I calculated the mean nearest-neighbour distance and density of states near the Fermi level of 8 crystals of space group P4mm with PW91 in SIESTA, and the results are in the table below. The mean atomic mass is given by the formula alone, so it is not a calculated result.

```
crystal,mean atomic mass (u),mean nearest-neighbour distance (Å),DOS within 0.2 eV of the Fermi level (states/eV per atom)
ZnCrFeNi,58.0,2.5194,0.936
HfV2WN2,82.0,2.1187,0.560
CrFeNiCu,57.5,2.4718,1.091
HfWMo2N2,97.0,2.1875,0.392
HfNb2WN2,96.0,2.2179,0.789
InAg2SbO5,59.1,2.1838,0.588
NaTiO3,23.8,1.9767,0.581
KTiO3,27.0,2.0324,0.526
```

As a rule, a larger mean nearest-neighbour distance goes with a higher density of states near the Fermi level in this table, with some exceptions. This does not hold for HfWMo2N2 and NaTiO3. Although HfWMo2N2 has a larger mean nearest-neighbour distance, 2.1875 Å against 1.9767 Å, its density of states near the Fermi level of 0.392 states/eV per atom is lower than the 0.581 states/eV per atom of NaTiO3. The lowest density of states near the Fermi level belongs to HfWMo2N2, at 0.392 states/eV per atom. The highest belongs to CrFeNiCu, at 1.091 states/eV per atom. These results don't settle whether the crystals can be made. Some of them exist only on paper.